**Computed mean nearest-neighbour distance and bulk modulus of crystals of three elements**

For 7 crystals of three elements the mean nearest-neighbour distance and bulk modulus were computed with PBEsol, using GPAW, and the results are listed below.

```
crystal          structure  mean nearest-neighbour distance (Å)  bulk modulus (GPa)
NbVN2                 Pmm2                                 2.12                 338
ZrSnO3    cubic perovskite                                 2.23                 170
HfTiC2              P4/mmm                                 2.23                 256
Ga4SbAs3              Pmm2                                 2.49                  64
Sn4Te3Se            P4/mmm                                 3.05                  49
CaSn3Te4             Pm-3m                                 3.14                  47
CaSnTe2             P4/mmm                                 3.15                  44
```

In most cases, a crystal whose mean nearest-neighbour distance is larger has a bulk modulus that is lower. CaSnTe2 has the largest mean nearest-neighbour distance, at 3.15 Å, while NbVN2 has the smallest, at 2.12 Å.